## Calculated values of mean nearest-neighbour distance, band gap and density for crystals of four elements

We calculated the mean nearest-neighbour distance, band gap and density of 6 crystals of four elements with sX-LDA in VASP. The table reports the results. Unlike the other columns, the mean atomic mass requires no calculation beyond the formula.

| crystal | structure | mean nearest-neighbour distance (Å) | band gap (eV) | density (g/cm³) | mean atomic mass (u) |
|---|---|---|---|---|---|
| InCd2AgSe4 | I-42m | 2.59 | 1.122 | 5.7 | 95 |
| ZnCd2HgSe4 | Cm | 2.54 | 1.067 | 6.3 | 101 |
| GaB2SbAs2 | P3m1 | 2.12 | 0.696 | 5.8 | 60 |
| TlCd2AgSe4 | I-42m | 2.63 | 0.668 | 6.3 | 107 |
| Al2GaSbAs2 | P3m1 | 2.45 | 0.620 | 4.6 | 66 |
| ZnCdSn2Sb4 | I-4 | 2.70 | 0.213 | 5.9 | 113 |

Of all crystals in the table, ZnCdSn2Sb4 has the largest mean nearest-neighbour distance, at 2.70 Å. The smallest mean nearest-neighbour distance belongs to GaB2SbAs2, at 2.12 Å. The mean nearest-neighbour distance broadly follows the mean atomic mass. The tendency does not hold for ZnCd2HgSe4 and InCd2AgSe4. Although the mean atomic mass is higher for ZnCd2HgSe4, at 101 u compared with 95 u, its mean nearest-neighbour distance of 2.54 Å is smaller than the 2.59 Å of InCd2AgSe4.